## Table of mean nearest-neighbour distance and effective hole mass for crystals that contain scandium

We calculated the mean nearest-neighbour distance and effective hole mass of 8 crystals that contain scandium with PBE, using VASP, and collected the results in the table below.

```
crystal            mean nearest-neighbour distance (Å)  hole mass (mₑ)
Sc2GeSnTe5 (Cm)                                   2.89           0.212
Sc4Se3O3 (P2/m)                                   2.27           1.009
ScInN2 (P4/nmm)                                   2.25           0.512
YSc2GaN4 (I-4m2)                                  2.25           0.289
Sc2AlIn2N5 (Imm2)                                 2.21           0.486
Sc2GeSnO6 (R3)                                    2.09           2.237
YScAlBiO6 (R3)                                    2.05           3.457
ScAlN2 (Cm)                                       1.95           3.177
```

For the mean nearest-neighbour distance, the range runs from 1.95 Å for ScAlN2 up to 2.89 Å for Sc2GeSnTe5. The effective hole mass and the mean nearest-neighbour distance mostly move in opposite directions here. A crystal with a larger effective hole mass usually has a smaller mean nearest-neighbour distance. One exception is Sc4Se3O3 compared with Sc2AlIn2N5: Sc4Se3O3 has the larger effective hole mass of the two (1.009 mₑ against 0.486 mₑ), yet its mean nearest-neighbour distance is larger (2.27 Å against 2.21 Å).